For 19 crystals of three elements, the mean nearest-neighbour distance and Poisson's ratio were calculated with r2SCAN using VASP, and the results are gathered in the following table.

```
crystal                    mean nearest-neighbour distance (Å)  Poisson's ratio
CaMg3Se4 (Pm-3m)                                        2.8041           0.2209
KSnP (P6_3mc)                                           2.8306           0.2304
SnSO (Imma)                                             2.2492           0.2474
AlGa2N3 (P3m1)                                          1.9169           0.2547
Al2InP3 (Imm2)                                          2.3916           0.2678
K4ICl3 (Pm-3m)                                          3.2755           0.2710
In4Sb3P (Pmm2)                                          2.7048           0.2802
BaSrPb4 (P2/m)                                          3.1968           0.2822
AlInO3 (cubic perovskite)                               1.9851           0.2883
Mg3BN3 (P4/mmm)                                         1.7493           0.2974
Cd3SeS2 (P-3m1)                                         2.7573           0.2978
TaAgO3 (cubic perovskite)                               2.1454           0.3060
VPdPt (Pmmm)                                            2.6816           0.3191
ZrVF6 (Fm-3m)                                           2.0230           0.3211
W2S5O (I4/mmm)                                          2.1773           0.3233
TaPtSi (Pnma)                                           2.4716           0.3476
CdHg4Se5 (Imm2)                                         2.6714           0.3743
CdHg2Se3 (Cmc2_1)                                       2.6660           0.3762
PdPtS2 (I4_122)                                         2.3243           0.3961
```

For the crystals considered here, knowing the mean nearest-neighbour distance says little about the Poisson's ratio, as no consistent relation between them can be seen. A close match in mean nearest-neighbour distance does not guarantee a similar Poisson's ratio: In4Sb3P and CdHg4Se5, with 2.7048 Å and 2.6714 Å, have a Poisson's ratio of 0.2802 and 0.3743 respectively.